The table summarizes HSE06 results from the unnamed code for the band gaps of 6 crystals that contain titanium. The geometries were taken from an earlier relaxation carried out with PBE. Note on the columns: the mean atomic mass is derived from the formula, not from the calculations.

| crystal | structure | mean atomic mass (u) | band gap (eV) |
|---|---|---|---|
| TiVMn2O6 | R3 | 30.47 | 1.573 |
| NaSr2LaTi4O12 | P-42m | 36.03 | 3.292 |
| Zr2TiO6 | Immm | 36.26 | 3.268 |
| SrTiO3 | cubic perovskite | 36.70 | 3.252 |
| LiTi2BiO6 | P4/mmm | 40.76 | 3.488 |
| TiRuPb2O6 | I4/m | 65.93 | 0.000 |

Among these crystals, LiTi2BiO6 has the largest band gap at 3.488 eV, while TiRuPb2O6 has the smallest at 0.000 eV. We find no consistent pattern linking the band gap to the mean atomic mass in this table. It is worth keeping in mind that such calculations say nothing about whether every one of these crystals can be made. Some are known only on paper.